**Outward shift of the neighbours, maximum shift of a host atom and defect formation energy across point defects in crystals that contain cadmium**

This entry collects the outward shift of the neighbours, maximum shift of a host atom and defect formation energy of 7 point defects in crystals that contain cadmium. All values come from PET-OMat-S calculations run in UPET.

```
crystal	crystal structure	defect	mean outward shift of neighbours (Å)	max. shift of a host atom (Å)	defect formation energy (eV)
CdCu2SnSe4	I-42m	Se vacancy, cell of 31 atoms	0.3	0.7	1.4
CdZnS2	P3m1	Cd-on-Zn antisite (site 2 of 2), cell of 32 atoms	0.1	0.1	0.3
Cd4TeSeS2	Amm2	Cd-on-Te antisite, cell of 32 atoms	0.0	0.7	2.7
Cd2SnSe3	P-3m1	Se-on-Sn antisite, cell of 24 atoms	0.0	0.4	1.6
Cd2AgCCl	P4mm	Cl vacancy, cell of 29 atoms	0.0	0.5	1.7
Cd5Se4S	Imm2	S-on-Se antisite (site 2 of 2), cell of 30 atoms	-0.1	0.1	0.0
Cd2SeS	P3m1	Se vacancy (site 1 of 2), cell of 31 atoms	-0.3	0.8	2.6
```

On the whole, the maximum shift of a host atom follows the defect formation energy. Where the defect formation energy is higher, the maximum shift of a host atom is usually larger too. Compare the Cl vacancy in Cd2AgCCl with the Se vacancy in CdCu2SnSe4. The former has the higher defect formation energy, 1.7 eV against 1.4 eV, but its maximum shift of a host atom is smaller, 0.5 Å against 0.7 Å.